# Table of elastic constant C44, volume per atom, elastic constant C12 and elastic constant C33 for crystals that contain titanium

This entry gives elastic constant C44, volume per atom, elastic constant C12 and elastic constant C33 for 14 crystals that contain titanium. The values come from LDA calculations in CP2K.

\begin{tabular}{lrrrr}
\hline
crystal & C44 (GPa) & volume per atom (Å³) & C12 (GPa) & C33 (GPa) \\
\hline
TiVCN (P4/mmm) & 209 & 8.9 & 233.71 & 751.16 \\
TiB2 (P6/mmm) & 290 & 8.2 & 72.52 & 509.14 \\
Ti2CO (R-3m) & 172 & 9.5 & 159.50 & 447.61 \\
ZrTiCo2Sb2 (P-4m2) & 69 & 17.0 & 122.87 & 304.34 \\
MgTiO3 (R-3) & 86 & 10.0 & 155.54 & 280.52 \\
TiSn3S8 (R-3m) & 28 & 21.4 & 25.81 & 100.75 \\
PbTiO3 (P4mm) & 63 & 12.1 & 114.83 & 79.11 \\
TiMoS4 (P-6m2) & 11 & 17.2 & 67.27 & 66.26 \\
TiMoSeS3 (P3m1) & 10 & 18.0 & 68.07 & 59.81 \\
TiSe2 (CdI2 type) & 20 & 20.1 & 30.52 & 58.39 \\
Ti2Se3S (P3m1) & 20 & 19.4 & 31.94 & 56.86 \\
TiAsCl (P3m1) & 15 & 19.5 & 28.49 & 51.34 \\
TiSiS4 (P-4m2) & 10 & 20.6 & 0.76 & 41.61 \\
TiSnSe4 (P-3m1) & 10 & 22.5 & 32.23 & 40.11 \\
\hline
\end{tabular}

Crystals that contain sulfur number 5. On average their elastic constant C44 is 16 GPa. For the remaining crystals it is 104 GPa. Elastic constant C33 and elastic constant C44 tend to rise together. Where the elastic constant C33 is higher, the elastic constant C44 is mostly higher. Compare TiMoSeS3 with TiAsCl. TiMoSeS3 has the higher elastic constant C33 (59.81 GPa against 51.34 GPa), but its elastic constant C44 is lower (10 GPa against 15 GPa). The calculations say nothing about whether all these crystals can be made. Several are hypothetical.